### Table of band gaps for crystals that contain oxygen

The table lists the band gaps of 14 crystals that contain oxygen, calculated with SOGGA in VASP 6.6.1. The geometry of each crystal was taken from a previous relaxation with r2SCAN. Note on the mass column: these values follow from the formulas and are not calculated results.

| crystal | structure | mean atomic mass (u) | band gap (eV) |
|---|---|---|---|
| BaScNbPbO6 | R3 | 57.8 | 2.75 |
| Ta2O5 | C2/c | 63.1 | 3.14 |
| BaCaScNbO6 | R3 | 41.1 | 3.18 |
| LiNbO2 | P6_3/mmc | 33.0 | 1.64 |
| Ti4CO | I4_1md | 36.6 | 0.00 |
| Mo2O3 | R-3c | 48.0 | 0.00 |
| InCuO2 | R-3m | 52.6 | 0.35 |
| Li4Nb4SO7 | Cm | 34.0 | 1.32 |
| Li4Nb4S7O | Cm | 40.0 | 0.78 |
| BaScNbSnO6 | R3m | 49.0 | 1.98 |
| YCuO2 | R-3m | 46.1 | 2.57 |
| YIn2Cu3O6 | C2/m | 50.4 | 1.04 |
| BaSrScNbO6 | R3 | 45.9 | 2.86 |
| Y2InCu3O6 | C2/m | 48.3 | 1.82 |

Although Ta2O5 and BaCaScNbO6 are nearly equal in band gap, 3.14 eV against 3.18 eV, they differ clearly in mean atomic mass, 63.1 u against 41.1 u. Sorting the crystals by band gap leaves the mean atomic mass without any clear order, so the two appear unrelated in this set. Among the crystals, 4 contain scandium. Their mean band gap is 2.69 eV, while the other crystals have a mean of 1.27 eV.